Computed distance to the site's neighbours and change in volume per atom for a set of point defects in crystals that contain phosphorus

In the table, 9 point defects in crystals that contain phosphorus are listed together with their distance to the site's neighbours and change in volume per atom, obtained from PBEsol calculations performed in the unnamed code.

<table>
<tr><th>crystal</th><th>crystal structure</th><th>defect</th><th>mean distance to neighbours (Å)</th><th>change in volume (%)</th></tr>
<tr><td>AuPO4</td><td>C2/c</td><td>4.17% Se</td><td>2.1982</td><td>5.1</td></tr>
<tr><td>Al2AsP</td><td>P3m1</td><td>Ga-doped, cell of 48 atoms</td><td>2.4154</td><td>0.0</td></tr>
<tr><td>BaZn2P2</td><td>I4/mmm</td><td>10% Ga</td><td>2.4211</td><td>0.3</td></tr>
<tr><td>Ga5AsP4</td><td>Cm</td><td>Mg-doped, cell of 30 atoms</td><td>2.4804</td><td>1.1</td></tr>
<tr><td>Al2Ga4AsP5</td><td>Pmm2</td><td>6.25% Cd</td><td>2.5009</td><td>0.8</td></tr>
<tr><td>Al4In3As4P3</td><td>R3m</td><td>Ge-doped, cell of 56 atoms</td><td>2.5352</td><td>0.4</td></tr>
<tr><td>MoP</td><td>WC type</td><td>La-doped, cell of 36 atoms</td><td>2.6379</td><td>3.7</td></tr>
<tr><td>InP</td><td>zinc blende</td><td>Sb-doped, cell of 32 atoms</td><td>2.6856</td><td>1.5</td></tr>
<tr><td>In6Sb2As3P</td><td>Cm</td><td>Cd-doped, cell of 24 atoms</td><td>2.9036</td><td>-0.7</td></tr>
</table>

The distances to the site's neighbours and changes in volume per atom in the table show no consistent connection. The 3 crystals that contain indium have a mean distance to the site's neighbours of 2.7081 Å, against 2.4423 Å for the rest.